### Results for point defects in crystals that contain antimony: defect formation energy, density of states near the Fermi level and maximum shift of a host atom

This entry gives the calculated defect formation energy, density of states near the Fermi level and maximum shift of a host atom for 6 point defects in crystals that contain antimony, obtained with LDA in CP2K.

| crystal | crystal structure | defect | defect formation energy (eV) | DOS within 0.4 eV of the Fermi level (states/eV per atom) | max. shift of a host atom (Å) |
|---|---|---|---|---|---|
| TiSb2 | I4/mcm | Ti vacancy, cell of 23 atoms | 2.13 | 0.5 | 0.1 |
| In2SbP | P3m1 | P-on-In antisite (next to 1 P and 3 Sb), cell of 36 atoms | 1.52 | 0.2 | 0.2 |
| GaGe2SbTe5 | P3m1 | Te vacancy (next to 3 Ga), cell of 35 atoms | 1.08 | 0.3 | 0.3 |
| ZrGeSb | P4/nmm | Zr interstitial, cell of 25 atoms | 1.84 | 0.3 | 0.5 |
| GaIn2Sb3 | P3m1 | In vacancy (site 2 of 2), cell of 23 atoms | 2.11 | 0.4 | 0.5 |
| BiSb3Te6 | Cm | Sb interstitial, cell of 31 atoms | 1.52 | 0.3 | 0.8 |

No clear pattern connects the maximum shifts of a host atom in this table with the defect formation energies. The maximum shift of a host atom ranges from 0.1 Å for the Ti vacancy in TiSb2 to 0.8 Å for the Sb interstitial in BiSb3Te6.